Below are the density and band gap of 8 crystals that contain scandium. Each value comes from a PBE calculation carried out in VASP.

| crystal | structure | density (g/cm³) | band gap (eV) |
|---|---|---|---|
| LuYSc2O6 | R32 | 5.9 | 3.53 |
| ScPb2SbO6 | Imm2 | 8.0 | 2.80 |
| BaSc2SnO6 | R32 | 5.3 | 1.16 |
| Sc2GaIn3N6 | Cm | 6.7 | 0.67 |
| Sc2GeSe2S2 | Imm2 | 4.1 | 0.61 |
| ScH2 | fluorite | 2.9 | 0.00 |
| CaMg4Sc | P-6m2 | 2.0 | 0.00 |
| RbScNiN2 | P-4m2 | 3.8 | 0.00 |

Of the crystals in the table, ScPb2SbO6 has the highest density, at 8.0 g/cm³, while CaMg4Sc has the lowest, at 2.0 g/cm³. Crystals with a larger band gap tend to have a higher density as well. LuYSc2O6 and ScPb2SbO6 provide a counterexample. The band gap of LuYSc2O6 is larger (3.53 eV against 2.80 eV), but the density of LuYSc2O6 is lower (5.9 g/cm³ against 8.0 g/cm³). The 3 crystals that contain oxygen have a mean density of 6.4 g/cm³, against 3.9 g/cm³ for the others.